### Density of states near the Fermi level and mean nearest-neighbour distance for a set of single layers

For 10 single layers I calculated the density of states near the Fermi level and mean nearest-neighbour distance with PBEsol, running the calculations in VASP 6.6.1. The table lists the results.

```
crystal,DOS within 0.2 eV of the Fermi level (states/eV per atom),mean nearest-neighbour distance (Å)
CoTe2,0.6,2.5169
VMoSeS3,0.6,2.3608
Ti3SeS5,0.2,2.4041
Ni2AsI,1.4,2.3991
HfNbSe4,0.4,2.6076
NbSeO,1.2,2.2503
TiMo2Se3S3,0.4,2.4328
Re2MoS6,0.8,2.3933
NbMo2TeSeS4,0.4,2.4517
Nb2CO2,0.2,2.1021
```

The mean nearest-neighbour distance ranges from 2.1021 Å for Nb2CO2 up to 2.6076 Å for HfNbSe4. In this table I see no clear relation between the mean nearest-neighbour distance and the density of states near the Fermi level. The mean nearest-neighbour distance hardly differs between Ti3SeS5 and Ni2AsI, at 2.4041 Å and 2.3991 Å, yet the density of states near the Fermi level is 0.2 states/eV per atom for Ti3SeS5 and 1.4 states/eV per atom for Ni2AsI.